Using the chgnet package and CHGNet 0.3.0+D3(BJ), we obtained the distance to the site's neighbours and change in volume per atom of 14 point defects in crystals that contain selenium, listed in the table that follows.

```
crystal,crystal structure,defect,mean distance to neighbours (Å),change in volume (%)
HfSe2,CdI2 type,"25% N, −0.5% biaxial strain in the (0001) plane",2.16,-10.486
Zn2SeS,P-4m2,"P-doped, +2% biaxial strain in the (001) plane, cell of 32 atoms",2.29,-0.495
GaInSe2,P6_3mc,"6.25% P, −1.5% biaxial strain in the (0001) plane",2.32,-0.828
Mo2TeSeS2,P3m1,"P-doped, cell of 24 atoms",2.42,-1.628
Ga2SeS,P3m1,4.17% Zn,2.43,-0.050
W2TeSe2S,P3m1,12.5% P,2.45,-0.584
WMoSe3S,P3m1,"V-doped, cell of 24 atoms",2.49,-0.789
GaIn3Se4,P3m1,"P-doped, cell of 32 atoms",2.49,-0.494
WMoTeSe3,P3m1,"V-doped, cell of 24 atoms",2.52,-0.738
RuPSe,P2_1/c,8.33% Te,2.54,1.657
ZrHfSeS3,P3m1,"Cl-doped, cell of 24 atoms",2.65,0.018
ZrHfSe2S2,P3m1,"Br-doped, cell of 24 atoms",2.76,0.413
Hg6TeSe3S2,P3m1,"Cl-doped, cell of 48 atoms",2.82,0.402
HfSnSe4,P-3m1,"Br-doped, cell of 24 atoms",2.92,1.214
```

The change in volume per atom is largest for RuPSe with 8.33% Te (1.657 %) and smallest for HfSe2 with 25% N (−10.486 %). As a rule, though not a strict one, the change in volume per atom increases along with the distance to the site's neighbours. Compare V-doped WMoTeSe3 and Ga2SeS with 4.17% Zn. V-doped WMoTeSe3 has the larger distance to the site's neighbours, 2.52 Å against 2.43 Å, yet the change in volume per atom of V-doped WMoTeSe3, at −0.738 %, is smaller than the −0.050 % of Ga2SeS with 4.17% Zn.